Using VASP at the mBJ level, I obtained the band gaps for 7 crystals that contain oxygen, as tabulated below. The structures used here had been relaxed beforehand with PBEsol, a different method. Note on the mass column: these values follow from the formulas and were not computed.

| crystal | structure | band gap (eV) | mean atomic mass (u) |
|---|---|---|---|
| Al2O3 | Pbcn | 7.277 | 20.4 |
| MgZnO2 | P-6m2 | 3.263 | 30.4 |
| CaTi2SnO6 | Pmm2 | 2.273 | 35.1 |
| Na3Cu5O4 | Cm | 1.330 | 37.6 |
| SrGa2O4 | Cc | 5.180 | 41.6 |
| Ba2HfO4 | I4/mmm | 4.893 | 73.9 |
| HfSnPb2O6 | I4mm | 3.445 | 80.8 |

Sorting the crystals by mean atomic mass reveals no clear pattern in the band gap. Of all entries, Al2O3 has the largest band gap (7.277 eV) and Na3Cu5O4 the smallest (1.330 eV).